## Table of change in volume per atom and maximum gap near the Fermi level for point defects in crystals that contain aluminium

For 11 point defects in crystals that contain aluminium, the change in volume per atom and maximum gap near the Fermi level were computed with PBE using GPAW, and the results are collected in the following table.

```
crystal   crystal structure                                                                defect  change in volume (%)  max. gap near the Fermi level (eV)
Al2CdTe4                I-4                                            Pb-doped, cell of 35 atoms                  2.49                                1.01
AlCuS2                I-42d                                            Cl-doped, cell of 32 atoms                  2.15                                1.12
AlGa4As5                R3m                                            In-doped, cell of 30 atoms                  1.37                                0.31
Ga3AlAs4               Amm2                                            Ge-doped, cell of 32 atoms                  1.13                                0.21
AlInSbP                P3m1                                                                25% Si                  0.92                                0.22
Al5AsP4                 I-4                                            Ge-doped, cell of 40 atoms                  0.31                                1.39
AlGaSbAs                R3m  Si-doped, +0.8% biaxial strain in the (0001) plane, cell of 28 atoms                  0.24                                0.44
BaAlSiH                P3m1  Ge-doped, +0.5% biaxial strain in the (0001) plane, cell of 36 atoms                  0.08                                0.52
Al3InAs4              P-43m                                            Si-doped, cell of 32 atoms                  0.05                                1.07
Al4AsP3               P-4m2   Se-doped, +1.5% biaxial strain in the (001) plane, cell of 32 atoms                 −0.20                                1.37
Al2GaAs3              I-4m2                                                               16.7% S                 −0.30                                0.87
```

When the maximum gap near the Fermi level is compared with the change in volume per atom across the table, no systematic trend emerges.